This table collects our MACE-MPA-0 results for the shear modulus, mean nearest-neighbour distance and Poisson's ratio of 13 crystals of four elements. We run all calculations in MACE 0.3.16.

| crystal | structure | shear modulus (GPa) | mean nearest-neighbour distance (Å) | Poisson's ratio |
|---|---|---|---|---|
| CaZn2CdO4 | Amm2 | 20.40 | 2.057 | 0.397 |
| CoNiPtSi6 | P3m1 | 38.54 | 2.333 | 0.390 |
| Hf2Nb3C2N3 | Imm2 | 78.14 | 2.224 | 0.377 |
| Na2HgSiO4 | C222_1 | 19.88 | 1.889 | 0.357 |
| BaCdSO | Cmcm | 18.83 | 2.470 | 0.350 |
| NbCr2WN2 | P4/nmm | 99.90 | 2.066 | 0.337 |
| Mg2Zn2CdS5 | Imm2 | 22.36 | 2.428 | 0.335 |
| CsYCdN2 | P-4m2 | 18.36 | 2.542 | 0.316 |
| Sn4Pb2Se3S3 | P2/m | 21.09 | 2.990 | 0.315 |
| GaInSbP | Pmm2 | 23.80 | 2.546 | 0.304 |
| Ga7InAs3P5 | Cm | 39.51 | 2.411 | 0.276 |
| Ge3TeSeS | Cm | 16.24 | 2.578 | 0.273 |
| CsSnPbBr5 | Fmmm | 6.13 | 2.994 | 0.251 |

Sorting the rows by mean nearest-neighbour distance shows that the Poisson's ratio mostly drops along the way, so a larger mean nearest-neighbour distance tends to mean a lower Poisson's ratio. The tendency does not hold for CsYCdN2 and Ga7InAs3P5. Although CsYCdN2 has the larger mean nearest-neighbour distance of the two, 2.542 Å against 2.411 Å, its Poisson's ratio of 0.316 is higher than the 0.276 of Ga7InAs3P5.